Calculations with PBEsol in VASP 6.6.1 give the density of states near the Fermi level, mean nearest-neighbour distance and formation energy of 8 crystals that contain cobalt, collected in the table.

| crystal | DOS within 0.2 eV of the Fermi level (states/eV per atom) | mean nearest-neighbour distance (Å) | formation energy (eV/atom) |
|---|---|---|---|
| Fe2Co2Pt (R3m) | 1.119 | 2.486 | 0.0749 |
| Co3Ru (P-6m2) | 1.033 | 2.447 | 0.1149 |
| Co8NiMo (P3m1) | 0.991 | 2.433 | 0.0940 |
| Fe3CoPt3 (Cm) | 0.973 | 2.563 | −0.0981 |
| Ti3Co3SiGe2 (P-62m) | 0.847 | 2.420 | −0.7470 |
| CoNiPd2O4 (P2/m) | 0.532 | 1.913 | −0.8430 |
| CoRuSi4 (P4/mmm) | 0.413 | 2.317 | −0.4551 |
| Al6CoPt (P-6m2) | 0.356 | 2.446 | −0.4514 |

Crystals with a higher formation energy tend to have a larger mean nearest-neighbour distance as well. Co3Ru departs from this trend: its formation energy of 0.1149 eV/atom exceeds the −0.0981 eV/atom of Fe3CoPt3, yet its mean nearest-neighbour distance of 2.447 Å is smaller than the 2.563 Å of Fe3CoPt3. The largest mean nearest-neighbour distance belongs to Fe3CoPt3 (2.563 Å), the smallest to CoNiPd2O4 (1.913 Å).